### Results for crystals that contain lead: effective electron mass and mean nearest-neighbour distance

For 11 crystals that contain lead, the effective electron mass and mean nearest-neighbour distance were computed at the vdW-DF-C09 level with SIESTA. The table gives the results.

| crystal | electron mass (mₑ) | mean nearest-neighbour distance (Å) |
|---|---|---|
| Cs3Sn2PbBr9 (P-3m1) | 0.109 | 3.1056 |
| SnPbO2 (Cmc2_1) | 0.237 | 2.2140 |
| HfPbO3 (cubic perovskite) | 0.266 | 2.2344 |
| PbZrO3 (cubic perovskite) | 0.267 | 2.2497 |
| Ba2ZrPbO6 (P4/mmm) | 0.274 | 2.2809 |
| Ge3Pb5O8 (Imm2) | 0.304 | 2.1706 |
| Ba2TiPbO6 (Fm-3m) | 0.353 | 2.1765 |
| SrHfSnPbO6 (P4/mmm) | 0.386 | 2.2181 |
| SrZrSnPbO6 (P4/mmm) | 0.389 | 2.2239 |
| SiGePb2O8 (C2/m) | 0.545 | 1.8996 |
| HfTiPb2O6 (P4mm) | 0.766 | 2.0949 |

As the effective electron mass grows, the mean nearest-neighbour distance tends to fall, though not in every case. An exception appears between Ba2ZrPbO6 (effective electron mass 0.274 mₑ, mean nearest-neighbour distance 2.2809 Å) and SnPbO2 (effective electron mass 0.237 mₑ, mean nearest-neighbour distance 2.2140 Å). The effective electron mass is larger for Ba2ZrPbO6, but its mean nearest-neighbour distance is larger. No crystal in the table exceeds the mean nearest-neighbour distance of Cs3Sn2PbBr9, and none falls below that of SiGePb2O8.